# Crystals of four elements: elastic constant C11, elastic constant C44 and bulk modulus

For 16 crystals of four elements, the elastic constant C11, elastic constant C44 and bulk modulus were calculated with Stillinger-Weber, using LAMMPS 22 Jul 2025. The results are gathered in the table below.

```
crystal             C11 (GPa)  C44 (GPa)  bulk modulus (GPa)
CdHg3Se2S2 (P3m1)       94.65      21.75               59.41
Cd5HgTeSe5 (P3m1)       85.44      24.09               50.36
Zn5HgTeS5 (P3m1)       107.69      19.38               85.50
ZnCd4Te4Se (I-4m2)      79.61      24.20               46.60
Zn2HgTeSe2 (P3m1)      103.93      18.48               61.58
Zn2HgTe2Se (I-4m2)      76.31      27.55               56.07
Cd3Hg3SeS5 (P3m1)      106.20      27.06               62.84
Cd5HgSe3S3 (P3m1)      104.21      30.22               57.28
Cd8TeSe3S4 (P3m1)      100.88      30.88               55.59
Cd3Hg3Te5Se (P3m1)      69.67      16.32               44.11
Zn3Hg3Se2S4 (P3m1)     114.23      24.14               74.35
Cd3Hg3TeS5 (P3m1)      101.00      25.02               61.73
Zn4Cd3Se3S4 (R3m)      121.43      33.51               71.98
Zn6Hg2SeS7 (P3m1)      123.01      23.93               83.48
Hg8Te4SeS3 (P3m1)       68.82      15.76               49.51
Zn3CdSeS3 (R3m)        134.55      34.35               82.25
```

The bulk modulus ranges from 44.11 GPa for Cd3Hg3Te5Se to 85.50 GPa for Zn5HgTeS5. Crystals with a higher elastic constant C11 tend to have a higher bulk modulus as well. We should not read too much into this tendency. For Cd5HgTeSe5 the elastic constant C11 is 85.44 GPa and for Zn2HgTe2Se it is 76.31 GPa, so Cd5HgTeSe5 has the higher elastic constant C11. Its bulk modulus, however, is lower, at 50.36 GPa against 56.07 GPa. Cd5HgSe3S3 and Cd3Hg3TeS5 also go against the tendency. Cd5HgSe3S3 has the higher elastic constant C11 of the two, 104.21 GPa compared with 101.00 GPa, but its bulk modulus of 57.28 GPa is lower than the 61.73 GPa of Cd3Hg3TeS5. Zn5HgTeS5 and Cd3Hg3SeS5 have nearly the same elastic constant C11 (107.69 GPa and 106.20 GPa), but clearly different bulk moduli: 85.50 GPa and 62.84 GPa. The 11 crystals that contain sulfur have a mean bulk modulus of 67.63 GPa, while the others average 51.74 GPa.